For this table I ran CP2K 2026.2 with PBEsol on 13 crystals that contain copper and took their density and mean nearest-neighbour distance from the output. The mean atomic mass I list is simply worked out from the formula of each crystal.

```
crystal              mean atomic mass (u)  density (g/cm³)  mean nearest-neighbour distance (Å)
AlCuW2O8 (C2/c)                     48.85            7.822                               1.8696
LaCuS2 (R-3m)                       66.64            3.786                               2.3115
Al3Cu (Cu3Au type)                  36.12            4.012                               2.7651
LiCuAgS2 (I-4m2)                    48.50            5.125                               2.4484
GaCuW2O8 (C2/c)                     52.41            8.152                               1.8802
NiCu7Ag2Pt2 (Pmmm)                  92.45           11.832                               2.5708
Cu3Pt (Cu3Au type)                  96.43           12.852                               2.6022
AlInCu2Te4 (I-4)                    97.41            5.594                               2.6161
Al3Cu (I4/mmm)                      36.12            4.005                               2.7663
Al3Cu (P4/mmm)                      36.12            4.019                               2.6472
In8CoCuPd2 (I4/mmm)                104.49            8.346                               2.6809
LaCuSeO (P4/nmm)                    74.36            6.938                               2.4383
Cu3Pd (Cu3Au type)                  74.26            9.986                               2.5945
```

I can't find any clear relation between mean nearest-neighbour distance and density in this table. Of all the crystals here, Al3Cu (I4/mmm) has the largest mean nearest-neighbour distance, 2.7663 Å, and AlCuW2O8 the smallest mean nearest-neighbour distance, 1.8696 Å. The density of Al3Cu (P4/mmm) is 4.019 g/cm³ and that of In8CoCuPd2 is 8.346 g/cm³, even though their mean nearest-neighbour distances are nearly equal (2.6472 Å and 2.6809 Å).